## Computed Debye temperature, mean nearest-neighbour distance and bulk modulus of crystals that contain aluminium

The table lists the Debye temperature, mean nearest-neighbour distance and bulk modulus of 9 crystals that contain aluminium, calculated at the PET-OMAD-S level with UPET.

\begin{tabular}{lrrrr}
\hline
crystal & structure & elastic Debye temperature (K) & mean nearest-neighbour distance (Å) & bulk modulus (GPa) \\
\hline
Al3GaB2N6 & Cm & 779.44 & 1.690 & 168.7 \\
ScAl2N3 & P3m1 & 692.99 & 1.924 & 171.8 \\
Al2CuAgS4 & I-42m & 326.11 & 2.300 & 80.0 \\
Al5InAs3P3 & Pm & 376.66 & 2.409 & 71.8 \\
AlCu2Ag & R3m & 251.67 & 2.527 & 128.0 \\
TiAl2W5 & P-4m2 & 374.27 & 2.545 & 220.5 \\
AlInAg2Te4 & I-4 & 177.19 & 2.688 & 44.2 \\
AlIn5Sb4As2 & P3m1 & 206.72 & 2.694 & 46.3 \\
LaAlSi & I4\_1md & 356.37 & 2.698 & 79.2 \\
\hline
\end{tabular}

Crystals with a higher Debye temperature tend to have a higher bulk modulus. One departure from the trend concerns Al5InAs3P3 and AlCu2Ag: the Debye temperature of Al5InAs3P3 is higher (376.66 K versus 251.67 K), yet its bulk modulus (71.8 GPa) is lower than that of AlCu2Ag (128.0 GPa). Of all entries, TiAl2W5 shows the highest bulk modulus, 220.5 GPa, whereas the bulk modulus of AlInAg2Te4, 44.2 GPa, is the lowest. A similar Debye temperature does not imply a similar bulk modulus, as the case of Al5InAs3P3 (376.66 K, 71.8 GPa) and TiAl2W5 (374.27 K, 220.5 GPa) shows. Crystals that contain indium, 3 in number, show a mean bulk modulus of 54.1 GPa, whereas the others show a mean of 141.4 GPa.

The present calculations do not address whether each of these crystals can be prepared, and certain of them are purely hypothetical.